Tabulated maximum gap near the Fermi level, change in volume per atom and distance to the site's neighbours for point defects in crystals that contain tellurium

The table that follows gives calculated values of maximum gap near the Fermi level, change in volume per atom and distance to the site's neighbours for 8 point defects in crystals that contain tellurium. All calculations were run in CP2K with LDA.

```
crystal,crystal structure,defect,max. gap near the Fermi level (eV),change in volume (%),mean distance to neighbours (Å)
Ge4SnTe4S,R3m,25% Br,0.283,-1.655,2.98
MoTeSe,P-6m2,12.5% As,0.276,-1.636,2.53
GeTe,R3m,"Se-doped, cell of 32 atoms",0.378,-0.935,2.90
Zn5CdTeSe5,Cm,6.67% Cu,0.793,-0.750,2.38
Zn3HgTe4,Amm2,12.5% Sb,0.399,-0.650,2.61
Sb2TeSe2,R3m,"14.3% I, −1% biaxial strain in the (0001) plane",0.361,0.781,3.15
Zn2TeSe,R3m,"I-doped, cell of 28 atoms",0.571,3.221,2.81
K4TeSe,R-3m,25% I,1.777,5.306,3.58
```

Of the crystals listed, K4TeSe with 25% I has the largest change in volume per atom, at 5.306 %, and Ge4SnTe4S with 25% Br the smallest, at -1.655 %. A larger maximum gap near the Fermi level generally goes along with a larger change in volume per atom in this table. Counter to this trend, the maximum gap near the Fermi level of Zn5CdTeSe5 with 6.67% Cu (0.793 eV) is larger than that of Sb2TeSe2 with 14.3% I (0.361 eV), and yet the change in volume per atom of Zn5CdTeSe5 with 6.67% Cu (-0.750 %) is smaller than that of Sb2TeSe2 with 14.3% I (0.781 %). Splitting the table, one finds a mean change in volume per atom of 1.384 % among the 5 crystals that contain selenium and of -1.080 % among the others.